### Surface energy, work function and band gap calculated for films with (010) faces

What follows is a table of 14 films with (010) faces. The surface energy, work function and band gap given for each were calculated in Quantum ESPRESSO with PBEsol.

```
crystal          crystal structure    film  surface energy (J/m²)  work function (eV)  band gap (eV)
BaSr(010)                     Cmmm  10.1 Å                   0.39                2.58            0.0
Zr2NiPt(010)                  Amm2   6.7 Å                   2.01                3.63            0.0
Zr2Ti2CrN5(010)               Immm   4.4 Å                   1.41                2.86            0.0
TiGe2(010)                    Immm   3.5 Å                   1.26                4.79            0.0
TaAl2Pt(010)                Pmc2_1  17.0 Å                   2.50                4.13            0.0
TaWMo(010)                    Amm2   4.5 Å                   3.18                4.65            0.0
ZnAl4Ag2Pd(010)               Amm2   7.4 Å                   1.13                4.24            0.0
Ta3As2P(010)                  Imm2  15.2 Å                   2.84                4.75            0.0
Al2BAs3(010)                  Imm2   5.7 Å                   1.09                4.55            0.0
NiGe(010)                     Pnma   5.1 Å                   1.68                4.56            0.0
CoNiSi2(010)                Pmc2_1   5.8 Å                   3.34                4.38            0.0
NiPdSi2(010)                Pmn2_1  16.1 Å                   1.94                4.85            0.0
TiSi(010)                     Cmmm   4.1 Å                   1.26                3.68            0.0
NbVS4(010)                    Cmmm  16.6 Å                   0.37                5.44            0.0
```

The surface energy spans a range from 0.37 J/m² for NbVS4(010) up to 3.34 J/m² for CoNiSi2(010). If one sorts the table by work function, the surface energy shows no clear pattern along the list. For TiGe2(010) the work function is 4.79 eV, for Ta3As2P(010) it is 4.75 eV, hardly different. The surface energy of the two, 1.26 J/m² and 2.84 J/m², differs clearly.